Below are 13 point defects in crystals that contain magnesium. For each, the table gives change in volume per atom and distance to the site's neighbours, calculated with PET-OMat-S in UPET.

```
crystal     crystal structure                                            defect  change in volume (%)  mean distance to neighbours (Å)
MgZnSiO4                 Imma                        Al-doped, cell of 56 atoms                   0.6                             1.97
Mg2Zn3O5                 Imm2                        Ag-doped, cell of 30 atoms                   2.1                             2.25
Mg2ZnCu3                 R-3m                        Li-doped, cell of 24 atoms                  -0.2                             2.48
MgSe              zinc blende                        Mo-doped, cell of 54 atoms                   0.0                             2.60
MgHgSe2                   R3m                                            25% As                   0.4                             2.64
SrMg2As2                P-3m1  8.33% In, −3% biaxial strain in the (0001) plane                   0.7                             2.70
MgCdTeS                  P3m1  11.1% Ag, +1% biaxial strain in the (0001) plane                  -0.3                             2.71
MgCdTe2                   R3m  25% V, +0.75% biaxial strain in the (0001) plane                  -0.9                             2.75
MgTiAu2Ge2                R3m                                            25% Sb                   3.6                             2.82
MgGa2P2              P6_3/mmc                                           12.5% Y                   1.0                             2.82
MgPd3                  I4/mmm                                          16.7% Cd                   4.0                             2.86
Mg3AlPt2                Fd-3m                        Au-doped, cell of 24 atoms                   1.0                             2.88
LaMgNi4                 F-43m                        Li-doped, cell of 24 atoms                  -0.9                             2.98
```

In this table, distance to the site's neighbours and change in volume per atom show no clear relation.